We calculated the mean nearest-neighbour distance and surface energy of 15 films with (11-20) faces. The method was EAM, and the program was LAMMPS. The results fill the table below.

```
crystal          crystal structure    film  mean nearest-neighbour distance (Å)  surface energy (J/m²)
Mg(11-20)                     R-3m   9.6 Å                                3.124                   0.45
Ag(11-20)                      hcp   5.9 Å                                2.823                   0.76
Al(11-20)                      hcp  15.8 Å                                2.799                   0.98
Ag6Au(11-20)                   R-3   7.6 Å                                2.788                   1.11
AgAu2(11-20)                 P-3m1   7.2 Å                                2.747                   1.12
Ag3Au(11-20)                  R-3m   4.3 Å                                2.745                   1.12
Ti(11-20)                   P6/mmm   9.1 Å                                2.725                   1.17
Al4NiCu2(11-20)                R3m   6.9 Å                                2.592                   1.26
Cu2Ag(11-20)                 P-3m1   6.7 Å                                2.541                   1.35
CoCuAg(11-20)                 P3m1   6.6 Å                                2.511                   1.40
TiAlCu(11-20)                 P3m1   5.6 Å                                2.628                   1.42
CoCu2Ag(11-20)               P-6m2   5.2 Å                                2.500                   1.46
NiPd(11-20)                   R-3m   9.3 Å                                2.557                   1.76
FeNi(11-20)                WC type   8.6 Å                                2.435                   1.83
FeNiPt(11-20)                 P3m1   4.0 Å                                2.500                   2.54
```

FeNiPt(11-20) has the highest surface energy in the table, at 2.54 J/m². Mg(11-20) has the lowest, at 0.45 J/m². Crystals with a higher surface energy mostly have a smaller mean nearest-neighbour distance. The rule is not strict, though. Not every crystal fits. TiAlCu(11-20) has a higher surface energy than Cu2Ag(11-20), 1.42 J/m² against 1.35 J/m². Yet its mean nearest-neighbour distance is larger, 2.628 Å against 2.541 Å. Likewise, compare NiPd(11-20) with CoCuAg(11-20). The surface energy is 1.76 J/m² for NiPd(11-20) and 1.40 J/m² for CoCuAg(11-20). The mean nearest-neighbour distance is 2.557 Å for NiPd(11-20) and 2.511 Å for CoCuAg(11-20). Here the crystal with the higher surface energy has the mean nearest-neighbour distance that is larger. 4 crystals in the table contain nickel. Their mean surface energy is 1.85 J/m². For the rest, it is 1.12 J/m².